**Table of films that contain tellurium with their band gap, electron affinity and mean nearest-neighbour distance**

The following table collects calculated band gap, electron affinity and mean nearest-neighbour distance for 9 films that contain tellurium. We obtain them with PBEsol in the unnamed plane-wave code.

```json
[
  {"crystal": "RbTlTe(010)", "crystal structure": "Pnma", "film": "10.2 Å", "band gap (eV)": 1.297, "electron affinity (eV)": 2.5, "mean nearest-neighbour distance (Å)": 3.24},
  {"crystal": "Mg2Zn2TeSe3(11-20)", "crystal structure": "–", "film": "8 Å, Te at the surface", "band gap (eV)": 2.163, "electron affinity (eV)": 3.6, "mean nearest-neighbour distance (Å)": 2.45},
  {"crystal": "ZnCdTe2(010)", "crystal structure": "Cm", "film": "11.1 Å", "band gap (eV)": 1.474, "electron affinity (eV)": 3.7, "mean nearest-neighbour distance (Å)": 2.65},
  {"crystal": "GeSn4Te5(100)", "crystal structure": "I4", "film": "9.8 Å", "band gap (eV)": 0.532, "electron affinity (eV)": 3.8, "mean nearest-neighbour distance (Å)": 2.89},
  {"crystal": "Sb4Te3Se3(010)", "crystal structure": "C2/m", "film": "8.3 Å", "band gap (eV)": 0.860, "electron affinity (eV)": 4.1, "mean nearest-neighbour distance (Å)": 2.67},
  {"crystal": "Zn4TeSe2S(100)", "crystal structure": "I-42m", "film": "11.4 Å", "band gap (eV)": 0.650, "electron affinity (eV)": 4.2, "mean nearest-neighbour distance (Å)": 2.35},
  {"crystal": "Hg2TeSe(11-20)", "crystal structure": "P3m1", "film": "6.7 Å", "band gap (eV)": 1.044, "electron affinity (eV)": 4.3, "mean nearest-neighbour distance (Å)": 2.65},
  {"crystal": "ZrInAgTe3(010)", "crystal structure": "P2_1/m", "film": "4.1 Å", "band gap (eV)": 0.981, "electron affinity (eV)": 4.4, "mean nearest-neighbour distance (Å)": 2.75},
  {"crystal": "MgAg2GeTe4(100)", "crystal structure": "I-42m", "film": "15.8 Å", "band gap (eV)": 0.396, "electron affinity (eV)": 5.1, "mean nearest-neighbour distance (Å)": 2.65}
]
```

The smallest band gap belongs to MgAg2GeTe4(100) (0.396 eV), the largest band gap to Mg2Zn2TeSe3(11-20) (2.163 eV). In most cases, a crystal with a larger electron affinity shows a smaller band gap.

Hg2TeSe(11-20) runs against this tendency: its electron affinity is larger than that of GeSn4Te5(100) (4.3 eV against 3.8 eV), yet its band gap is larger (1.044 eV against 0.532 eV). If we average over the 3 crystals that contain zinc, we obtain a band gap of 1.429 eV. The remaining crystals give 0.852 eV.